Using UPET 0.3.1 and PET-OMat-S, we determined the elastic constant C12 and density of 12 crystals that contain mercury. The table summarizes these results. The column for mean atomic mass followed from the composition alone and did not depend on the calculations.

| crystal | C12 (GPa) | mean atomic mass (u) | density (g/cm³) |
|---|---|---|---|
| Cu2Hg2N (P4/mmm) | 112.6 | 108 | 10.239 |
| ZnFe2HgSb4 (P-3m1) | 54.4 | 108 | 8.619 |
| Zn5HgTeSe5 (P3m1) | 35.9 | 87 | 5.642 |
| CdHgC2S6 (R-3) | 48.4 | 53 | 4.113 |
| Mg2HgTe2S (P3m1) | 28.6 | 89 | 4.757 |
| HgSnN2 (P3m1) | 81.2 | 87 | 8.500 |
| HgS (wurtzite) | 42.4 | 116 | 7.151 |
| ZnHgS2 (P6_3mc) | 42.5 | 83 | 5.851 |
| NaHgCl2 (P4/mmm) | 18.2 | 74 | 4.707 |
| HgTe (wurtzite) | 26.2 | 164 | 7.360 |
| Mg3HgTe2S2 (P3m1) | 33.0 | 74 | 4.238 |
| Al3Ni12Hg (P4/mmm) | 150.0 | 62 | 8.721 |

- The elastic constant C12 ranged from 18.2 GPa for NaHgCl2 to 150.0 GPa for Al3Ni12Hg.
- Across the table, the density and the elastic constant C12 mostly increased together.
- The tendency did not hold for HgTe compared with CdHgC2S6: with a higher density (7.360 g/cm³ against 4.113 g/cm³), HgTe had a lower elastic constant C12, 26.2 GPa against 48.4 GPa.